Using CP2K 2026.2, the lattice parameter b and density were calculated at the PBEsol level for 8 crystals of space group Pm that contain germanium, and the values are summarised in the following table.

| crystal | b (Å) | density (g/cm³) |
|---|---|---|
| PtIrSiGe | 3.6279 | 13.2 |
| Pt8Si7Ge | 3.6436 | 12.5 |
| NiPtSiGe | 3.5135 | 10.4 |
| CoNiPd2Si2Ge2 | 3.4162 | 7.9 |
| Hf2Si3GeN8 | 3.0975 | 5.9 |
| HfSi4GeN8 | 3.0229 | 4.8 |
| Si3GeSn2N8 | 3.1136 | 4.7 |
| Si3Ge3SnC | 3.7824 | 4.4 |

Of the crystals considered, PtIrSiGe has the highest density, at 13.2 g/cm³, whereas Si3Ge3SnC, at 4.4 g/cm³, has the lowest. The data show no consistent trend linking the density to the lattice parameter b. Crystals that contain platinum, of which there are 3, show a mean density of 12.0 g/cm³, against 5.5 g/cm³ for the rest of the table.